**Table of maximum shift of a host atom and density of states near the Fermi level for point defects in crystals that contain silicon**

Calculated quantities: maximum shift of a host atom and density of states near the Fermi level. Set: 9 point defects in crystals that contain silicon. Method: PBE. Program: Quantum ESPRESSO 7.5.

```
crystal    crystal structure                                                              defect  max. shift of a host atom (Å)  DOS within 0.4 eV of the Fermi level (states/eV per atom)
Si5GeC4                 Imm2                           C vacancy (site 2 of 2), cell of 29 atoms                           0.46                                                       0.12
Si2GeC                 P-4m2  C vacancy, −1% biaxial strain in the (001) plane, cell of 31 atoms                           0.33                                                       0.29
PdPt3Si2                C222                          Pt vacancy (site 2 of 3), cell of 23 atoms                           0.08                                                       0.35
BaAlCdSi2               P3m1                                        Cd vacancy, cell of 29 atoms                           1.19                                                       0.35
NbSiC2                P6_3mc                                    O interstitial, cell of 33 atoms                           0.10                                                       0.36
LuSi2                 P6/mmm                                        Lu vacancy, cell of 35 atoms                           0.11                                                       0.47
ScNi2Si2              I4/mmm                                 Ni-on-Si antisite, cell of 25 atoms                           0.04                                                       0.68
VNiSi           half-Heusler                                    V interstitial, cell of 25 atoms                           0.09                                                       1.06
Nb3Si                  Pm-3n                                        Si vacancy, cell of 31 atoms                           0.04                                                       1.11
```

In general, where the maximum shift of a host atom is larger, the density of states near the Fermi level is lower. The tendency does not hold for the Lu vacancy in LuSi2 compared with the Pt vacancy in PdPt3Si2. Although the maximum shift of a host atom of the Lu vacancy in LuSi2 is larger (0.11 Å against 0.08 Å), its density of states near the Fermi level, 0.47 states/eV per atom, is higher than the 0.35 states/eV per atom of the Pt vacancy in PdPt3Si2.